The longitudinal speed of sound, lattice parameter a and Young's modulus shown below for 12 crystals of space group P2 were calculated with SevenNet-l3i5, with every run done in SevenNet 0.13.0.

```
crystal    longitudinal speed of sound (km/s)  a (Å)  Young's modulus (GPa)
ScTa2AlO8                                6.50   4.69                    203
CrCo2WO8                                 6.78   4.46                    199
Hf2GeSnO8                                5.83   4.80                    189
LuTa2AlO8                                5.73   4.77                    178
Hf2TiRuO8                                5.92   4.74                    166
Li6SbAsO8                                6.48   5.06                    145
SiSnPb2O8                                5.29   4.80                    144
MgCdW2O8                                 5.14   4.91                    128
LaScTa2O8                                5.29   5.12                    126
Li6NbAsO8                                6.36   5.07                    124
LuYTa2O8                                 4.13   5.10                    117
LaLuTa2O8                                4.31   5.20                    106
```

Of all the crystals in the table, ScTa2AlO8 has the highest Young's modulus (203 GPa) and LaLuTa2O8 has the lowest Young's modulus (106 GPa). On the whole, the larger the lattice parameter a, the lower the Young's modulus. Compare Hf2GeSnO8 and Hf2TiRuO8. The lattice parameter a of Hf2GeSnO8 (4.80 Å) is larger than that of Hf2TiRuO8 (4.74 Å), but the Young's modulus of Hf2GeSnO8 (189 GPa) is higher than that of Hf2TiRuO8 (166 GPa).